For 7 crystals of two elements, the minimum direct gap, volume per atom and density were calculated with LAK in VASP 6.6.1. The results are listed in the table below. No calculation is involved in the mean atomic mass, which follows from the composition given by the formula.

```
crystal,structure,minimum direct gap (eV),volume per atom (Å³),mean atomic mass (u),density (g/cm³)
AlAs,Pa-3,1.0,21.875,51,3.868
Si3N4,I-43d,5.4,9.601,20,3.466
Si3Ge,P3m1,1.5,21.216,39,3.070
TiO2,P3_221,4.1,20.117,27,2.197
GeO2,Pbcn,3.0,9.274,35,6.245
MgS,wurtzite,4.6,22.654,28,2.066
KF,rock salt,6.7,18.448,29,2.615
```

With some exceptions, the crystals with higher mean atomic masses are those with smaller minimum direct gaps. KF and TiO2 run against this tendency. Although the mean atomic mass of KF is higher, 29 u as against 27 u, its minimum direct gap (6.7 eV) is larger than that of TiO2 (4.1 eV).